Computed elastic constant C33, band gap, volume per atom and Debye temperature of crystals of space group P-3m1

Each row is one of 9 crystals of space group P-3m1. The columns hold elastic constant C33, band gap, volume per atom and Debye temperature. The values come from PBE calculations run in VASP 6.6.1.

| crystal | C33 (GPa) | band gap (eV) | volume per atom (Å³) | elastic Debye temperature (K) |
|---|---|---|---|---|
| ScGa2InO6 | 252.98 | 1.939 | 11.70 | 542.44 |
| ScInCu2O4 | 330.98 | 0.629 | 13.67 | 388.28 |
| CaMg2As2 | 85.76 | 1.261 | 23.72 | 375.43 |
| LaScAl2O6 | 265.13 | 3.504 | 12.12 | 558.37 |
| LaIn2N3 | 244.62 | 0.236 | 14.81 | 367.02 |
| CaMg2Bi2 | 59.62 | 0.403 | 30.80 | 213.05 |
| CaMg2Sb2 | 66.73 | 0.799 | 28.87 | 279.85 |
| AlAgTe2 | 82.89 | 0.000 | 25.39 | 149.77 |
| SiSn | 108.89 | 0.000 | 27.83 | 235.80 |

- Where the volume per atom is larger, the Debye temperature is usually lower.
- CaMg2Sb2 and AlAgTe2 run against this tendency. The volume per atom of CaMg2Sb2 is larger, at 28.87 Å³ against 25.39 Å³. Yet its Debye temperature is higher, at 279.85 K against 149.77 K.
- The Debye temperature ranges from 149.77 K for AlAgTe2 to 558.37 K for LaScAl2O6.

Compared with measurement, PBE usually gives slightly larger volumes. This makes the densities slightly smaller. The data do not establish that all of these crystals can be made. A number of them have only been calculated.